## Calculated Fermi velocity and density of states near the Fermi level of crystals of two elements

We calculated the Fermi velocity and density of states near the Fermi level of 13 crystals of two elements with r2SCAN, using VASP, and the results are listed below. All structures used here were first relaxed with PBEsol. We list the mean atomic mass for reference. It is obtained from the formula alone.

```
crystal,structure,mean Fermi velocity (×10⁵ m/s),mean atomic mass (u),DOS within 0.2 eV of the Fermi level (states/eV per atom)
SnSe,NiAs type,6.396,98.8,0.17
SnS2,fluorite,4.178,60.9,0.82
TiNi,CsCl type,3.670,53.3,1.24
Nb2Cu,P4/mmm,4.859,83.1,0.62
BiSe3,R3m,6.501,111.5,0.65
CrN,NiAs type,3.872,33.0,0.66
Si3C,Fmm2,6.414,24.1,0.25
VN,wurtzite,2.429,32.5,0.44
CrMo,Cmmm,6.077,74.0,0.68
CuPt,NiAs type,8.138,129.3,0.38
ScAu,CsCl type,6.151,121.0,0.61
LaC2,I4/mmm,7.751,54.3,0.31
Ce3Tl,Cu3Au type,1.538,156.2,1.74
```

If you compare pairs of crystals, the one with the higher Fermi velocity mostly has the lower density of states near the Fermi level. The tendency does not hold for CrMo and VN. The Fermi velocity of CrMo is 6.077 ×10⁵ m/s and that of VN is 2.429 ×10⁵ m/s, but the density of states near the Fermi level of CrMo (0.68 states/eV per atom) is higher than that of VN (0.44 states/eV per atom).